Table of crystals that contain mercury with density and mean nearest-neighbour distance

For 13 crystals that contain mercury I calculated the density and mean nearest-neighbour distance with PET-MAD-S 1.6, using UPET, and collected the results in the table below.

| crystal | structure | density (g/cm³) | mean nearest-neighbour distance (Å) |
|---|---|---|---|
| MgCdHg2Te4 | Pmm2 | 6.22 | 2.818 |
| Mg4Cd5HgTe10 | C222 | 5.13 | 2.812 |
| Hg2TeS | Fmmm | 8.90 | 2.778 |
| HgCdTe2 | P1 | 7.44 | 2.760 |
| Hg2SnS3 | Immm | 7.75 | 2.759 |
| Hg5SeS4 | Immm | 9.24 | 2.752 |
| Hg5Te3Se2 | R3m | 7.71 | 2.748 |
| Hg3Te2S | P3m1 | 7.61 | 2.707 |
| Zn3Hg2Te4Se | Imm2 | 6.57 | 2.662 |
| HgCdSe2 | Pmn2_1 | 6.67 | 2.660 |
| Mg3HgTe3S | Pmm2 | 4.55 | 2.641 |
| ZnHgSe2 | R3m | 6.75 | 2.512 |
| Tl2HgBiF6 | Fm-3m | 7.36 | 2.484 |

If you sort by density, Hg5SeS4 comes out on top with 9.24 g/cm³ and Mg3HgTe3S at the bottom with 4.55 g/cm³. If you compare the density column with the mean nearest-neighbour distance column, there is no clear pattern between them in this set.